Here we turn to 12 crystals that contain antimony, whose maximum zone-centre phonon frequency without LO shift, volume per atom and formation energy were calculated with PET-OMat-S. All calculations were made in UPET 0.3.1, and the table below sets out the results.

| crystal | max. phonon at Γ, no LO shift (cm⁻¹) | volume per atom (Å³) | formation energy (eV/atom) |
|---|---|---|---|
| InGeSbS4 (I-4m2) | 224 | 22.744 | -0.24 |
| Na2SbH2Cl (Pm) | 1608 | 23.313 | -0.55 |
| TiNiSb (half-Heusler) | 223 | 17.524 | -0.50 |
| In2Au2PdSb (R3m) | 152 | 23.575 | -0.16 |
| NbSbTe5 (Pm) | 280 | 51.769 | 0.06 |
| In3TlBi2Sb2 (Cm) | 154 | 39.074 | 0.01 |
| Al2In6SbN7 (Cm) | 695 | 16.434 | -0.07 |
| Mg5Co9Sb7 (P-6) | 275 | 17.062 | -0.04 |
| MgSb2 (P2_1/m) | 234 | 27.311 | -0.06 |
| Al2Ga3Bi2Sb3 (R3m) | 304 | 31.516 | -0.04 |
| CuSbSe2 (R3m) | 189 | 26.576 | -0.03 |
| ScSb (rock salt) | 198 | 25.586 | -0.93 |

Of all the crystals in the table, Na2SbH2Cl has the highest maximum zone-centre phonon frequency without LO shift, 1608 cm⁻¹, and In2Au2PdSb the lowest, 152 cm⁻¹. One looks in vain here for a clear link between the maximum zone-centre phonon frequency without LO shift and the volume per atom.